Table 1 gives calculated values of mean nearest-neighbour distance, band gap and effective hole mass for 13 crystals of space group R3m. The calculations used PBE and were run in CP2K.

| crystal | mean nearest-neighbour distance (Å) | band gap (eV) | hole mass (mₑ) |
|---|---|---|---|
| Zn5Te4S | 2.5811 | 0.44 | 0.18 |
| Si5Ge9 | 2.4309 | 0.46 | 0.09 |
| Ga5As3P2 | 2.4365 | 0.47 | 0.09 |
| Ga2CS | 2.0901 | 0.92 | 0.29 |
| AlB3P2N2 | 1.8067 | 0.93 | 0.41 |
| MgPbS2 | 2.6248 | 1.01 | 1.35 |
| Li3NbTe3S | 2.4922 | 1.46 | 0.97 |
| LiYTe2 | 2.8586 | 1.54 | 1.05 |
| AgNO3 | 1.5576 | 1.71 | 2.32 |
| KIO3 | 2.0906 | 2.07 | 0.56 |
| Li3NbTeS3 | 2.4066 | 2.20 | 1.86 |
| RbLiTa2O6 | 2.0182 | 2.78 | 1.54 |
| KClO3 | 1.7915 | 5.15 | 3.54 |

A mean effective hole mass of 1.99 mₑ is found for the 4 crystals that contain oxygen. The other crystals give a mean of 0.70 mₑ. Crystals with a larger band gap tend to have a larger effective hole mass. One exception concerns KIO3 and MgPbS2. Of the two, KIO3 has the larger band gap, at 2.07 eV compared with 1.01 eV. Its effective hole mass of 0.56 mₑ is nevertheless smaller than the 1.35 mₑ found for MgPbS2.